# A comparison of mean nearest-neighbour distance and maximum zone-centre phonon frequency without LO shift across crystals that contain silver

The following table gives calculated values of mean nearest-neighbour distance and maximum zone-centre phonon frequency without LO shift for 9 crystals that contain silver. All values were obtained with PBEsol in VASP 6.6.1.

| crystal | mean nearest-neighbour distance (Å) | max. phonon at Γ, no LO shift (cm⁻¹) |
|---|---|---|
| Ag8SO3 (P-42m) | 2.062 | 561.77 |
| YAgSO (P3m1) | 2.206 | 479.32 |
| AgGaS2 (R3m) | 2.415 | 370.35 |
| Mg2InAgS4 (I-42m) | 2.457 | 344.22 |
| AlCuAgPd (F-43m) | 2.634 | 257.81 |
| AgF (rock salt) | 2.440 | 194.12 |
| AgAuPd2 (Heusler) | 2.732 | 184.73 |
| ZnAg6Sn (Pmm2) | 2.842 | 174.08 |
| CdAg (Fd-3m) | 2.871 | 140.90 |

The table shows a broad inverse tendency: where the mean nearest-neighbour distance is larger, the maximum zone-centre phonon frequency without LO shift is usually lower. Mg2InAgS4 departs from this trend. Its mean nearest-neighbour distance is larger than that of AgF (2.457 Å against 2.440 Å), yet its maximum zone-centre phonon frequency without LO shift is higher (344.22 cm⁻¹ against 194.12 cm⁻¹).